**Maximum shift of a host atom and outward shift of the neighbours of point defects in crystals that contain silicon**

This table contains 10 point defects in crystals that contain silicon. Their maximum shift of a host atom and outward shift of the neighbours were computed with LDA in VASP.

\begin{tabular}{lrrrr}
\hline
crystal & crystal structure & defect & max. shift of a host atom (Å) & mean outward shift of neighbours (Å) \\
\hline
CoSi2 & fluorite & Si-on-Co antisite, cell of 24 atoms & 0.144 & 0.1 \\
Si5GeN8 & I-4 & Si vacancy (site 1 of 2), cell of 27 atoms & 0.188 & 0.1 \\
Ti2NiRuSi2 & R-3m & Si-on-Ni antisite, cell of 24 atoms & 0.159 & 0.1 \\
Fe3Si & Fm-3m & Fe vacancy (next to 8 Fe), cell of 31 atoms & 0.032 & 0.0 \\
WMo2Si6 & C222 & Mo-on-W antisite, cell of 36 atoms & 0.007 & 0.0 \\
Ru4Si3Ge & R3 & Ru vacancy (next to 1 Ge, 6 Ru and 6 Si), cell of 31 atoms & 0.187 & -0.1 \\
SiSn & Imm2 & Si-on-Sn antisite (site 3 of 3), cell of 30 atoms & 0.195 & -0.2 \\
SiGe & wurtzite & Ge vacancy, cell of 35 atoms & 0.312 & -0.3 \\
Si14GeSn & P-42m & Si vacancy (site 2 of 5), cell of 31 atoms & 0.509 & -0.3 \\
Si5Sn & P-1 & Si vacancy (site 3 of 5), cell of 23 atoms & 1.990 & -0.4 \\
\hline
\end{tabular}

- The mean outward shift of the neighbours is -0.3 Å among the 3 crystals that contain tin and 0.0 Å among the others.
- As a rule, crystals whose maximum shift of a host atom is larger have a smaller outward shift of the neighbours.
- One departure is seen for the Si vacancy in Si5GeN8, whose maximum shift of a host atom of 0.188 Å is larger than the 0.032 Å of the Fe vacancy in Fe3Si, while its outward shift of the neighbours of 0.1 Å is larger than the 0.0 Å of the Fe vacancy in Fe3Si.